## Calculated Young's modulus, Poisson's ratio and minimum optical phonon frequency for crystals of space group P-42m

This entry records Young's modulus, Poisson's ratio and minimum optical phonon frequency for 7 crystals of space group P-42m. None of the values are measured: each comes from a PET-OMAD-S calculation in UPET.

| crystal | Young's modulus (GPa) | Poisson's ratio | min. optical phonon at Γ (cm⁻¹) |
|---|---|---|---|
| Al6GaBN8 | 309.96 | 0.252 | 188.67 |
| Al6GaBP8 | 125.05 | 0.265 | 96.53 |
| Si14GePb | 108.78 | 0.275 | 58.23 |
| Al6GaBAs8 | 106.46 | 0.254 | 70.69 |
| Ga4SbAs2P | 93.37 | 0.249 | 69.62 |
| Al6GaBSb8 | 74.20 | 0.274 | 52.02 |
| Al4Bi2SbAs | 63.54 | 0.281 | 43.34 |

Taken across the table, the crystals with the higher minimum optical phonon frequency mostly show the higher Young's modulus too. Al6GaBAs8 goes against this: its minimum optical phonon frequency is higher than that of Si14GePb (70.69 cm⁻¹ against 58.23 cm⁻¹), yet its Young's modulus is lower (106.46 GPa against 108.78 GPa). Minimum optical phonon frequency runs from 43.34 cm⁻¹ for Al4Bi2SbAs up to 188.67 cm⁻¹ for Al6GaBN8.